For this exercise I calculated the refractive index, minimum direct gap and mean nearest-neighbour distance of 8 crystals that contain iridium with PBEsol, running Quantum ESPRESSO, and collected the results in the table below. Unlike the other columns, the mean atomic mass needs no calculation beyond the formula.

```
crystal                long-wavelength refractive index  minimum direct gap (eV)  mean nearest-neighbour distance (Å)  mean atomic mass (u)
TaIrSn (half-Heusler)                             4.304                    1.536                                2.668                   164
TaIrGe (half-Heusler)                             4.292                    1.603                                2.580                   149
ZrIrSb (half-Heusler)                             4.005                    1.804                                2.724                   135
TaIrSi (half-Heusler)                             4.228                    1.357                                2.552                   134
TiIrSb (half-Heusler)                             4.246                    1.730                                2.644                   121
MgZrInIr (F-43m)                                  4.511                    1.302                                2.838                   106
MgZrAlIr (F-43m)                                  4.406                    1.432                                2.768                    84
Cs2LiIrC6N6 (Fm-3m)                               1.655                    5.571                                1.617                    39
```

- In most cases, the crystals whose minimum direct gap is larger are those whose refractive index is lower.
- Compare TaIrSn with TaIrSi: with minimum direct gap values of 1.536 eV and 1.357 eV, the minimum direct gap of TaIrSn is larger. Its refractive index, however, is higher, at 4.304 against 4.228.
- Moving one element down its group gives TaIrSi 4.228, TaIrGe 4.292, TaIrSn 4.304. The refractive index increases throughout.
- The highest refractive index in the table belongs to MgZrInIr (4.511), the lowest to Cs2LiIrC6N6 (1.655).